Band gap and maximum instantaneous d-shell moment for a set of crystals that contain chlorine

For 9 crystals that contain chlorine, band gap and maximum instantaneous d-shell moment were calculated with PBEsol+DMFT using w2dynamics 1.1.5 on the bands of Quantum ESPRESSO 7.5. The results are given below. All structures were first relaxed with r2SCAN and then used as input. DMFT describes the paramagnet at 600 K.

```
crystal                 band gap (eV)  max. instantaneous moment of a d shell (μB)
K2PdCl4 (P4/mmm)                 1.61                                        0.806
SrNiCl6 (R-3m)                   0.70                                        1.154
K2NiCl4 (P4/mmm)                 3.73                                        1.877
HfTiCl6 (Fm-3m)                  1.20                                        2.076
CsVCl3 (P6_3/mmc)                2.28                                        3.005
KMnAgCl6 (P312)                  1.00                                        3.433
Ba2Fe2Se2Cl2O (I4/mmm)           2.02                                        3.873
KMnCuCl6 (P312)                  0.00                                        4.228
CaFeClO2 (C2/m)                  4.14                                        4.731
```

No clear relation between band gap and maximum instantaneous d-shell moment is seen in this table. CaFeClO2 has the largest band gap, at 4.14 eV. KMnCuCl6 has the smallest, at 0.00 eV.